## Titanium vacancies in crystals that contain oxygen, maximum shift of a host atom, outward shift of the neighbours and defect formation energy

Listed below are the maximum shift of a host atom, outward shift of the neighbours and defect formation energy of 9 titanium vacancies in crystals that contain oxygen, as calculated with PBEsol in the unnamed code.

```
crystal     crystal structure                                      defect  max. shift of a host atom (Å)  mean outward shift of neighbours (Å)  defect formation energy (eV)
TiO                      C2/m  Ti vacancy (site 2 of 3), cell of 29 atoms                            0.1                                 0.059                         −3.18
TiAlO3                    R3c                Ti vacancy, cell of 39 atoms                            0.2                                 0.136                          0.62
NaTiO2                    R3m                Ti vacancy, cell of 27 atoms                            0.5                                 0.174                          1.44
HfTi2NbO8                  Cm  Ti vacancy (site 2 of 2), cell of 35 atoms                            0.3                                 0.183                          7.19
Ba3Ti2TaO9               Cmmm                Ti vacancy, cell of 29 atoms                            0.2                                 0.177                          9.88
Ti3VO8                   Cmmm  Ti vacancy (site 1 of 2), cell of 23 atoms                            0.3                                 0.143                         10.61
ZrTi2Pb3O9                 Cm  Ti vacancy (6-fold site), cell of 29 atoms                            1.2                                 0.220                         12.13
HfTi3O8                  Immm  Ti vacancy (site 1 of 2), cell of 35 atoms                            0.6                                 0.307                         13.82
KLaTi2O6                 Amm2                Ti vacancy, cell of 39 atoms                            0.3                                 0.112                         14.78
```

On the whole, a larger outward shift of the neighbours tends to come with a larger maximum shift of a host atom. This does not hold for the Ti vacancy in Ba3Ti2TaO9 and the Ti vacancy in KLaTi2O6. The outward shift of the neighbours of the Ti vacancy in Ba3Ti2TaO9 is larger (0.177 Å against 0.112 Å), but its maximum shift of a host atom of 0.2 Å is smaller than the 0.3 Å of the Ti vacancy in KLaTi2O6. The Ti vacancy in HfTi2NbO8 and the Ti vacancy in NaTiO2 form a further exception: the Ti vacancy in HfTi2NbO8 has the larger outward shift of the neighbours of the two (0.183 Å against 0.174 Å), but its maximum shift of a host atom is smaller than that of the Ti vacancy in NaTiO2 (0.3 Å against 0.5 Å). Looking at the maximum shift of a host atom column, the values range from 0.1 Å for the Ti vacancy in TiO up to 1.2 Å for the Ti vacancy in ZrTi2Pb3O9. All defects here are neutral. Their energies refer to atoms exchanged with the pure elements.